**Calculated Fermi velocity and density of states near the Fermi level for crystals that contain nickel**

This table covers 12 crystals that contain nickel. Its columns give the Fermi velocity and density of states near the Fermi level. The numbers come from LDA calculations run in CP2K. The structures used here were not relaxed with the same method. They were relaxed beforehand with PBEsol. The average atomic mass is given for reference. It follows from the formula of each crystal.

| crystal | mean Fermi velocity (×10⁵ m/s) | mean atomic mass (u) | DOS within 0.2 eV of the Fermi level (states/eV per atom) |
|---|---|---|---|
| MnNi3 (Cu3Au type) | 2.580 | 57.8 | 1.049 |
| Ni3Sn (Fm-3m) | 4.672 | 73.7 | 0.697 |
| Ni2SbAs (P-6m2) | 5.734 | 78.5 | 0.533 |
| Ni2AgSn (Heusler) | 6.269 | 86.0 | 0.554 |
| Ni3Si (Fm-3m) | 4.620 | 51.0 | 0.655 |
| Ni2SiGe (Pmm2) | 5.793 | 54.5 | 0.313 |
| NiCu2Hg (P4/mmm) | 5.779 | 96.6 | 0.310 |
| ScVNi2 (P4/mmm) | 2.340 | 53.3 | 1.276 |
| CdFeNiPb (P4mm) | 2.656 | 108.5 | 0.950 |
| ZnNiSb (half-Heusler) | 8.401 | 81.9 | 0.378 |
| ZnFeNiPb (P4mm) | 2.429 | 96.8 | 0.841 |
| ZnNiSn2 (P-3m1) | 8.832 | 90.4 | 0.390 |

There is a tendency in the table. Crystals with a higher density of states near the Fermi level generally show a lower Fermi velocity. It holds for most crystals, but not necessarily for all. The trend has exceptions, and ZnNiSn2 and NiCu2Hg are one example. ZnNiSn2 has a higher density of states near the Fermi level than NiCu2Hg (0.390 states/eV per atom versus 0.310 states/eV per atom). Still, the Fermi velocity of ZnNiSn2 is higher (8.832 ×10⁵ m/s versus 5.779 ×10⁵ m/s). Let us start with the density of states near the Fermi level. ScVNi2 has the highest density of states near the Fermi level in the table, at 1.276 states/eV per atom. NiCu2Hg has the lowest, at 0.310 states/eV per atom.